The table lists the maximum atomic spin moment and maximum shift of a host atom of 10 point defects in crystals that contain hafnium, calculated with PBE in GPAW.

```
crystal    crystal structure                                       defect  max. spin moment of an atom (μB)  max. shift of a host atom (Å)
HfSiC2                   R3m                 Hf vacancy, cell of 27 atoms                             0.235                           0.22
HfO2                       –          Hf vacancy, sheet, cell of 35 atoms                             0.276                           0.21
HfTiO4                P2_1/m             H interstitial, cell of 25 atoms                             0.311                           0.23
Hf3GeO8                P-43m                 Hf vacancy, cell of 23 atoms                             0.356                           0.21
ZrHf3O8                I-42m   Hf vacancy (site 1 of 2), cell of 23 atoms                             0.407                           0.18
ZrHfTi2O8              I-4m2   Ti vacancy (site 2 of 2), cell of 35 atoms                             0.444                           0.33
HfTiS4                    Pc    S vacancy (site 3 of 4), cell of 23 atoms                             0.502                           0.30
ZrHfSi2O8              I-4m2   Si vacancy (site 1 of 2), cell of 35 atoms                             0.503                           0.11
HfFe2            cubic Laves                 Hf vacancy, cell of 23 atoms                             1.967                           0.26
HfMnBe24                C2/m  Be vacancy (site 3 of 10), cell of 25 atoms                             2.247                           0.13
```

Among the listed crystals, maximum atomic spin moment is largest for the Be vacancy in HfMnBe24 (2.247 μB) and smallest for the Hf vacancy in HfSiC2 (0.235 μB). No clear relation between maximum atomic spin moment and maximum shift of a host atom is apparent in this set. The maximum atomic spin moment averages 0.383 μB over the 6 entries that contain oxygen and 1.238 μB over all other entries. Maximum atomic spin moment is almost the same for the S vacancy in HfTiS4 and the Si vacancy in ZrHfSi2O8 (0.502 μB, 0.503 μB), whereas their maximum shift of a host atom values are 0.30 Å and 0.11 Å.